A comparison of transverse speed of sound, density and Poisson's ratio in crystals that contain thallium

The table below lists the transverse speed of sound, density and Poisson's ratio of 10 crystals that contain thallium, calculated with MACE-MPA-0 in MACE.

```
crystal            structure  transverse speed of sound (km/s)  density (g/cm³)  Poisson's ratio
CsTlI2Br              P4/mmm                             0.992             4.71            0.367
GaTlTeSe                  C2                             1.153             6.22            0.247
GaTlSeO                 Pmm2                             1.167             6.59            0.406
GdTlHg              P6_3/mmc                             1.343            11.87            0.303
ScTlTeSe                 R3m                             1.773             6.45            0.249
ZrHfInTlO6                Cm                             1.901             5.45            0.304
MnTlF3      cubic perovskite                             2.017             6.49            0.307
GaTlP2                   R3m                             2.048             5.77            0.336
TlBO3                   R-3c                             2.355             7.24            0.332
InTlB2O6                 R-3                             2.919             6.35            0.320
```

The density ranges from 4.71 g/cm³ for CsTlI2Br to 11.87 g/cm³ for GdTlHg. No consistent tendency in the density can be read from the transverse speed of sound for this set of crystals.